Table of density and net spin moment per atom for crystals that contain selenium

The workflow computed density and net spin moment per atom for 6 crystals that contain selenium. It used PBE+D3(BJ) as the method and GPAW 26.7.0 as the program. The results are collected in the following table.

| crystal | density (g/cm³) | net moment per atom (μB) |
|---|---|---|
| TaReSe4 (P-6m2) | 9.3 | 0.06 |
| Hf3V2Te4Se6 (P3m1) | 7.5 | 0.14 |
| VReSe4 (P-6m2) | 8.1 | 0.15 |
| HfVSe3S (Pm) | 6.6 | 0.19 |
| VSe2 (P6_3/mmc) | 6.0 | 0.29 |
| LaVSe4 (P-6m2) | 5.7 | 0.33 |

Sorting by net spin moment per atom gives a rough picture of the density. Crystals with a larger net spin moment per atom mostly have a lower density. The tendency does not hold for every pair. For VReSe4, the net spin moment per atom is larger than for Hf3V2Te4Se6 (0.15 μB and 0.14 μB), but the density is higher (8.1 g/cm³ and 7.5 g/cm³). The density is highest for TaReSe4 (9.3 g/cm³) and lowest for LaVSe4 (5.7 g/cm³).